Table of calculated elastic constant C33, density and elastic constant C44: crystals of space group P3m1 that contain silver

This table gives calculated values, not measured ones: the elastic constant C33, density and elastic constant C44 of 15 crystals of space group P3m1 that contain silver, obtained with MACE-MPA-0 in MACE.

| crystal | C33 (GPa) | density (g/cm³) | C44 (GPa) |
|---|---|---|---|
| In5Cu6Ag | 86 | 8.0 | 3 |
| AgAuPd2Sb2 | 80 | 11.0 | 7 |
| CuAg2Bi | 83 | 9.7 | 8 |
| In3NiAg2Au9 | 106 | 12.9 | 9 |
| InCuAg | 106 | 9.0 | 9 |
| InAgAu3 | 130 | 12.7 | 9 |
| Co3Ag5PdSn3 | 113 | 9.6 | 12 |
| Co2Ag5Pd2Sn3 | 124 | 9.8 | 15 |
| In2AgAuPd2 | 161 | 11.5 | 15 |
| Co7Ag2Sn3 | 102 | 9.3 | 22 |
| In2Co3Cu3Ag3Pd | 150 | 8.5 | 22 |
| InNi3CuAg | 243 | 9.3 | 23 |
| In3NiAg | 117 | 8.2 | 25 |
| InCuAg2 | 122 | 9.0 | 28 |
| AlCuAg | 182 | 7.2 | 33 |

In general, the elastic constant C44 rises with the elastic constant C33, although not in every case. The tendency does not hold between InAgAu3 and Co7Ag2Sn3: the elastic constant C33 is 130 GPa for InAgAu3 and 102 GPa for Co7Ag2Sn3, but the elastic constant C44 is 9 GPa for InAgAu3 and 22 GPa for Co7Ag2Sn3, so InAgAu3 has the lower elastic constant C44. Another exception involves In2AgAuPd2 and In3NiAg. The elastic constant C33 of In2AgAuPd2 is higher than that of In3NiAg, at 161 GPa versus 117 GPa, but its elastic constant C44 of 15 GPa is lower than the 25 GPa of In3NiAg. For Co2Ag5Pd2Sn3 and InCuAg2, the elastic constant C44 differs clearly (15 GPa and 28 GPa), although the elastic constant C33 is nearly the same (124 GPa and 122 GPa).